This table collects calculated volume per atom, density and density of states near the Fermi level for 8 crystals of space group P4/mmm that contain cobalt. The calculations used PBE and were carried out in VASP. The mean atomic mass is not a calculated result but follows directly from the formula.

| crystal | mean atomic mass (u) | volume per atom (Å³) | density (g/cm³) | DOS within 0.2 eV of the Fermi level (states/eV per atom) |
|---|---|---|---|---|
| Ti2Ta2NbCo5 | 85 | 13.7 | 10.2 | 1.2 |
| TiTaCo6 | 73 | 11.9 | 10.2 | 1.1 |
| CoCu5 | 63 | 11.8 | 8.8 | 0.6 |
| Ti4Co5Pt | 68 | 13.1 | 8.7 | 1.0 |
| CoPtSi4 | 61 | 14.5 | 7.0 | 0.2 |
| Mn6Co2CN | 47 | 11.2 | 7.0 | 0.9 |
| CoPdSi4 | 46 | 14.4 | 5.3 | 0.2 |
| CoNiSi4 | 38 | 13.0 | 4.9 | 0.2 |

There is a positive tendency: where the density of states near the Fermi level is higher, the mean atomic mass is usually higher. The tendency does not hold for Mn6Co2CN and CoCu5. Although Mn6Co2CN has a higher density of states near the Fermi level (0.9 states/eV per atom against 0.6 states/eV per atom), its mean atomic mass is lower (47 u against 63 u). Splitting the table, the 3 crystals that contain silicon give a mean density of states near the Fermi level of 0.2 states/eV per atom and the others a mean of 1.0 states/eV per atom.